## Calculated ionisation energy, band gap and electron affinity for films with (110) faces

I ran 11 films with (110) faces through GPAW at the r2SCAN level. The table gives their ionisation energy, band gap and electron affinity. The structures were relaxed with PBEsol before these calculations.

| crystal | crystal structure | film | ionisation energy (eV) | band gap (eV) | electron affinity (eV) |
|---|---|---|---|---|---|
| TiC(110) | zinc blende | 10.0 Å | 3.723 | 0.5 | 3.269 |
| CsI(110) | CsCl type | 6.4 Å | 5.242 | 4.2 | 0.997 |
| GaP(110) | zinc blende | 15.4 Å | 5.583 | 1.4 | 4.212 |
| InCuSe2(110) | I-42d | 10.2 Å | 5.136 | 0.8 | 4.340 |
| Ga2BiSb(110) | – | 9 Å, Sb at the surface | 4.606 | 0.5 | 4.134 |
| RbBr(110) | rock salt | 9.7 Å | 5.778 | 4.6 | 1.222 |
| SrCaPBr(110) | P4/mmm | 12.3 Å | 3.386 | 0.8 | 2.598 |
| GaAs(110) | zinc blende | 8.0 Å | 5.242 | 1.3 | 3.957 |
| HfC(110) | zinc blende | 7.1 Å | 3.420 | 0.5 | 2.881 |
| GeSn(110) | zinc blende | 4.3 Å, H-capped | 5.042 | 1.8 | 3.226 |
| CsCl(110) | CsCl type | 23.0 Å | 5.715 | 5.3 | 0.422 |

Band gap and ionisation energy tend to go together. Where the band gap is larger, the ionisation energy is usually higher too. Ga2BiSb(110) and SrCaPBr(110) are a counterexample. With 0.8 eV against 0.5 eV, SrCaPBr(110) has the larger band gap. But its ionisation energy is lower: 3.386 eV, against 4.606 eV for Ga2BiSb(110).